The table lists change in volume per atom, substitution energy, density of states near the Fermi level and distance to the site's neighbours for 6 fluorine-doped crystals, calculated with r2SCAN+D3(BJ)-ATM in the unnamed code.

| crystal | crystal structure | defect | change in volume (%) | substitution energy (eV) | DOS within 0.4 eV of the Fermi level (states/eV per atom) | mean distance to neighbours (Å) |
|---|---|---|---|---|---|---|
| NbO | Pm-3m | F-doped, cell of 24 atoms | 1.010 | 1.801 | 0.44 | 2.212 |
| IrO2 | P4_2/mnm | F-doped, cell of 24 atoms | 1.129 | 0.150 | 0.45 | 2.074 |
| ZnCuO2 | P3m1 | F-doped, cell of 36 atoms | 1.708 | -1.372 | 0.64 | 2.200 |
| HfTaC2 | R-3m | F-doped, cell of 28 atoms | 1.176 | -1.676 | 0.25 | 2.447 |
| Zr3CN | R3c | F-doped, cell of 30 atoms | 0.171 | -2.704 | 0.53 | 2.392 |
| AcH2 | fluorite | F-doped, cell of 48 atoms | 0.239 | -4.857 | 0.28 | 2.588 |

Of the crystals listed, F-doped ZnCuO2 has the highest density of states near the Fermi level (0.64 states/eV per atom) and F-doped HfTaC2 the lowest density of states near the Fermi level (0.25 states/eV per atom). A higher density of states near the Fermi level generally goes with a smaller distance to the site's neighbours in this set.

F-doped ZnCuO2 departs from this. Its density of states near the Fermi level is higher than that of F-doped IrO2 (0.64 states/eV per atom against 0.45 states/eV per atom), yet its distance to the site's neighbours is larger (2.200 Å against 2.074 Å). Separating the 3 crystals that contain oxygen gives a mean density of states near the Fermi level of 0.51 states/eV per atom for them and 0.35 states/eV per atom for the rest.